For 7 films that contain aluminium, the table gives the electron affinity, minimum direct gap and ionisation energy as we calculate them with PBE+D3(BJ), using CP2K. Before these calculations, PBEsol relaxes all crystal structures.

```
crystal          crystal structure    film  electron affinity (eV)  minimum direct gap (eV)  ionisation energy (eV)
AlGaInP3(010)                 Imm2   5.9 Å                   4.923                    0.782                     5.3
Al3AsP2(11-20)                P3m1   7.8 Å                   4.308                    1.435                     5.6
Al2GaInN4(010)                  Cm   4.8 Å                   4.188                    1.081                     5.3
Al2GaSb2As(100)               Imm2   8.5 Å                   4.094                    1.048                     4.9
GaAlN2(010)                 Pmc2_1  10.9 Å                   3.501                    2.437                     5.8
AlCuSe2(110)                 I-42d   3.9 Å                   3.386                    2.492                     5.9
AlBN2(11-20)                  P3m1   8.6 Å                   2.431                    2.685                     5.1
```

The minimum direct gap ranges from 0.782 eV for AlGaInP3(010) to 2.685 eV for AlBN2(11-20). Sorting the rows by minimum direct gap shows that the electron affinity mostly drops along the way, so a larger minimum direct gap tends to mean a smaller electron affinity.

Al3AsP2(11-20) and Al2GaSb2As(100) go against this tendency: Al3AsP2(11-20) has the larger minimum direct gap (1.435 eV against 1.048 eV), yet its electron affinity is larger, 4.308 eV against 4.094 eV. Among the crystals that contain gallium, 4 in all, the mean minimum direct gap is 1.337 eV. For the rest it is 2.204 eV.